**Volume per atom and density for a set of crystals that contain silicon**

For 11 crystals that contain silicon, the volume per atom and density below were calculated with MACE-MPA-0 in MACE. The mean atomic mass is not a calculated result. It follows from the formula.

```
crystal       structure  mean atomic mass (u)  volume per atom (Å³)  density (g/cm³)
Zr2CrSi6           C222                    45                 14.98             4.96
Nb8FeCoSi2         P422                    76                 16.21             7.80
Co2IrRuSi8         Pmmm                    53                 14.08             6.25
Mg2Zn2SiGeO8       Imm2                    29                 10.34             4.68
Si5SnPbC5          P3m1                    44                 14.29             5.10
ZrWSi2             Pmmm                    83                 15.91             8.64
Ni4SiGeO8         F-43m                    33                 10.00             5.50
Si4GeSnC2          P3m1                    41                 17.28             3.94
MoSiGe           P4/mmm                    66                 14.56             7.48
LuScSi2O7            C2                    35                 12.26             4.78
NiSi2             P-3m1                    38                 12.79             4.97
```

Where the volume per atom is larger, the mean atomic mass tends to be higher as well. The tendency does not hold for Si4GeSnC2 against MoSiGe. With a volume per atom of 17.28 Å³ against 14.56 Å³, Si4GeSnC2 still has a mean atomic mass of 41 u, which is lower than the 66 u of MoSiGe. At 17.28 Å³, the volume per atom of Si4GeSnC2 is the largest. At 10.00 Å³, that of Ni4SiGeO8 is the smallest. Si5SnPbC5 and MoSiGe have nearly the same volume per atom (14.29 Å³ and 14.56 Å³), but their mean atomic mass differs clearly: 44 u against 66 u. Averaged over the 3 crystals that contain oxygen, the volume per atom is 10.87 Å³, against 15.01 Å³ for the others.